The table below lists the minimum optical phonon frequency and band gap of 15 crystals that contain oxygen, calculated with PBEsol in the unnamed code.

```
crystal             min. optical phonon at Γ (cm⁻¹)  band gap (eV)
HfTiO4 (P4/mmm)                              −309.9            1.4
K2TaVO6 (Fm-3m)                              −298.5            0.7
SrFeO2 (P4/mmm)                              −246.1            0.0
ScTiO3 (R-3c)                                −243.3            0.0
ScFeBi2O6 (P4/mmm)                           −200.7            0.0
NaNbSO2 (P4/mmm)                             −191.7            0.9
SrZrO2 (R3m)                                   90.4            0.3
HfSn3O8 (Cmmm)                                 93.8            1.9
SiSn3O8 (C2/m)                                116.0            1.3
TaPO4 (Cmmm)                                  123.0            0.0
Y3MgO (Pm-3m)                                 128.5            0.0
LiO (P6_3/mmc)                                129.7            2.2
HfMoCO (P3m1)                                 138.8            0.0
OsO2 (rutile)                                 153.5            0.0
Na2GaCoO4 (C2/m)                              179.4            1.1
```

Within this set, the band gap shows no evident dependence on the minimum optical phonon frequency. A similar minimum optical phonon frequency does not imply a similar band gap: Y3MgO (128.5 cm⁻¹) and LiO (129.7 cm⁻¹) have values of the band gap of 0.0 eV and 2.2 eV.

For clarity: imaginary phonon frequencies are recorded in the table as negative numbers. A structure with such frequencies is not stable in the form considered.